Results for crystals that contain zinc: minimum direct gaps

Listed here are the minimum direct gaps of 13 crystals that contain zinc, as obtained from G0W0@PBEsol calculations run in VASP. All structures come from a preceding relaxation carried out with PBE. One column, the mean atomic mass, comes from the formula rather than from the calculations. It should be remembered that not all of these crystals need be makeable. The calculations do not decide this, and some exist only on paper.

| crystal | structure | minimum direct gap (eV) | mean atomic mass (u) |
|---|---|---|---|
| Zn2TeSe | P3m1 | 1.152 | 84.33 |
| ZnCdTeSe | P3m1 | 1.252 | 96.09 |
| ZnCdTe2 | P3m1 | 1.279 | 108.25 |
| ZnCdSeS | P3m1 | 1.886 | 72.21 |
| ZnTe | zinc blende | 1.907 | 96.49 |
| Ca2ZnN2 | I4/mmm | 1.922 | 34.71 |
| Zn2SeS | P3m1 | 2.231 | 60.45 |
| LaZnNO | P4/nmm | 2.305 | 58.57 |
| La2ZnP2Te | P-6m2 | 2.374 | 88.79 |
| MgZnTe2 | P-4m2 | 2.375 | 86.22 |
| Zn2SiSnO6 | R3 | 3.501 | 37.35 |
| MgZnO2 | R-3m | 4.609 | 30.42 |
| Mg3ZnO4 | Pm-3m | 5.167 | 25.29 |

On the whole, a larger minimum direct gap goes together with a lower mean atomic mass in this table. One exception is ZnTe. Its minimum direct gap is larger than that of Zn2TeSe (1.907 eV against 1.152 eV), and still its mean atomic mass, at 96.49 u, is higher than that of Zn2TeSe, at 84.33 u. The mean minimum direct gap is 3.896 eV for the 4 crystals that contain oxygen and 1.820 eV for all others.